## Comparison of crystals of space group R-3m by calculated elastic constant C11, Young's modulus and maximum zone-centre phonon frequency without LO shift

The table collects the calculated elastic constant C11, Young's modulus and maximum zone-centre phonon frequency without LO shift of 16 crystals of space group R-3m, obtained with PET-MAD-S 1.6 as implemented in UPET.

| crystal | C11 (GPa) | Young's modulus (GPa) | max. phonon at Γ, no LO shift (cm⁻¹) |
|---|---|---|---|
| ZnGeTe2 | 94.5 | 78 | 177 |
| Y4Te2Se | 88.6 | 75 | 194 |
| CuAgSn | 130.4 | 60 | 195 |
| Sc4Te2Se | 113.4 | 79 | 238 |
| HfTaV4 | 196.4 | 130 | 253 |
| Mg4AlSb | 82.8 | 73 | 317 |
| TiSn3S8 | 87.7 | 70 | 343 |
| YHfC2 | 279.0 | 256 | 585 |
| Zr7C3N4 | 408.6 | 362 | 590 |
| ZrNb4C2N3 | 408.9 | 317 | 603 |
| Ta4MoC5 | 440.1 | 357 | 619 |
| Ti2SiC | 271.8 | 253 | 621 |
| Ta8C5 | 418.4 | 326 | 680 |
| Sc2Ga2InN5 | 404.8 | 283 | 688 |
| ScTaC2 | 439.2 | 402 | 696 |
| YSc2Ga2N5 | 387.0 | 248 | 709 |

In most cases, the elastic constant C11 is higher where the maximum zone-centre phonon frequency without LO shift is higher. An exception to this tendency is provided by YSc2Ga2N5 and Ta4MoC5: YSc2Ga2N5 has the higher maximum zone-centre phonon frequency without LO shift of the two (709 cm⁻¹ against 619 cm⁻¹), yet its elastic constant C11 (387.0 GPa) is lower than that of Ta4MoC5 (440.1 GPa).